# Net spin moment per atom and band gap for crystals of space group C2/m that contain oxygen: calculated values

We computed net spin moment per atom and band gap with RPBE in SIESTA for 8 crystals of space group C2/m that contain oxygen, and the table gives the results. The structures used here had already been relaxed with PBE. Unlike the other columns, the mean atomic mass needs no calculation, since the formula fixes it. Keep in mind that RPBE tends to give band gaps smaller than the measured values.

```
crystal,net moment per atom (μB),band gap (eV),mean atomic mass (u)
Nb2WMoO8,0.07,0.000,49.47
La2AlFeO6,0.50,0.794,45.66
La2AlNiO6,0.10,0.212,45.95
HfNbV2O8,0.25,0.000,41.77
CuCrO2,0.00,1.387,36.88
NaCrO2,0.00,1.723,26.75
LiCrO2,0.00,1.737,22.73
La2AlRuO6,0.10,0.000,50.19
```

A mean band gap of 1.616 eV holds for the 3 crystals that contain chromium, while the rest average 0.201 eV. On the whole, a crystal with a higher mean atomic mass usually has a smaller band gap. The tendency does not hold for La2AlNiO6 compared with HfNbV2O8. Although the mean atomic mass of La2AlNiO6 is higher, at 45.95 u against 41.77 u, its band gap of 0.212 eV is larger than the 0.000 eV of HfNbV2O8.